I ran SevenNet-0 calculations in SevenNet for 9 crystals of space group I4/mmm. The table gives the resulting mean nearest-neighbour distance, formation energy and maximum zone-centre phonon frequency without LO shift for each of them.

| crystal | mean nearest-neighbour distance (Å) | formation energy (eV/atom) | max. phonon at Γ, no LO shift (cm⁻¹) |
|---|---|---|---|
| CsRb3Br2Cl2 | 3.424 | -1.9432 | 97.4 |
| NbAl3 | 2.725 | -0.4183 | 311.9 |
| Ba4SrO5 | 2.676 | -2.5826 | 364.3 |
| CoRu8 | 2.639 | 0.0579 | 206.9 |
| Al6CuPt2 | 2.539 | -0.6999 | 294.1 |
| Co2Au | 2.513 | 0.2316 | 249.4 |
| K2CdH4 | 2.202 | -0.1255 | 1175.6 |
| Zr2NbO6 | 2.201 | -2.9602 | 516.9 |
| Mo4N3 | 2.131 | -0.3507 | 546.7 |

Of all entries, K2CdH4 has the highest maximum zone-centre phonon frequency without LO shift, at 1175.6 cm⁻¹, and CsRb3Br2Cl2 the lowest, at 97.4 cm⁻¹. I see a tendency for maximum zone-centre phonon frequency without LO shift and mean nearest-neighbour distance to move in opposite directions, with some exceptions. Not every pair fits. The mean nearest-neighbour distance of Ba4SrO5 is larger than that of Co2Au (2.676 Å against 2.513 Å), although the maximum zone-centre phonon frequency without LO shift of Ba4SrO5 is higher (364.3 cm⁻¹ against 249.4 cm⁻¹). I also find an exception in NbAl3 and CoRu8. With a higher maximum zone-centre phonon frequency without LO shift than CoRu8 (311.9 cm⁻¹ versus 206.9 cm⁻¹), NbAl3 still has a larger mean nearest-neighbour distance, 2.725 Å versus 2.639 Å.